**Calculated elastic constant C12 and band gap of crystals of four elements**

The table lists the elastic constant C12 and band gap of 7 crystals of four elements. All values were calculated with PBE in GPAW.

| crystal | structure | C12 (GPa) | band gap (eV) |
|---|---|---|---|
| NaCaLaI6 | P312 | 12.17 | 2.835 |
| NaCaLaBr6 | P312 | 15.40 | 3.639 |
| NaLi4Ag3S4 | P-43m | 33.71 | 1.050 |
| CdHgSeS | P3m1 | 40.27 | 0.000 |
| LiMgHgPd | F-43m | 69.62 | 0.000 |
| Sr2HfPbO6 | Fm-3m | 74.13 | 2.418 |
| WMoSi2Ge2 | P4mm | 109.84 | 0.000 |

The elastic constant C12 is highest for WMoSi2Ge2 and lowest for NaCaLaI6. Where the elastic constant C12 is higher, the band gap is usually smaller. Compare Sr2HfPbO6 and CdHgSeS. The elastic constant C12 is 74.13 GPa for Sr2HfPbO6 and 40.27 GPa for CdHgSeS. The band gap of Sr2HfPbO6, 2.418 eV, is nevertheless larger than that of CdHgSeS, 0.000 eV.